Crystals that contain gallium: band gaps

The band gaps shown for these 9 crystals that contain gallium come from PBE calculations run in SIESTA. Before these calculations, the structures had been relaxed with PBEsol. The mean atomic mass is not a calculated result but follows from the formula.

| crystal | mean atomic mass (u) | band gap (eV) |
|---|---|---|
| ScAlGa2N4 (P-42m) | 33.4 | 2.68 |
| NbGaPb2O6 (P4/mmm) | 67.3 | 1.10 |
| Sc2AlGa3N6 (P3m1) | 34.2 | 1.37 |
| Ga2Tl2Te3Se (Fmm2) | 126.2 | 0.26 |
| ZnAlGaO4 (R3m) | 32.3 | 2.07 |
| LuScGa2O6 (P-3m1) | 45.5 | 2.64 |
| AlGa2In3N6 (P3m1) | 49.6 | 0.29 |
| Li4ZnGa3Ag8 (Pm-3m) | 72.8 | 0.00 |
| AlGaIn2S6 (R3) | 51.9 | 0.95 |

Crystals with a higher mean atomic mass tend to have a smaller band gap, though not in every case. One exception is NbGaPb2O6. It has a higher mean atomic mass than AlGa2In3N6, 67.3 u against 49.6 u, but a larger band gap, 1.10 eV against 0.29 eV. The band gaps from PBE are usually smaller than those found by measurement.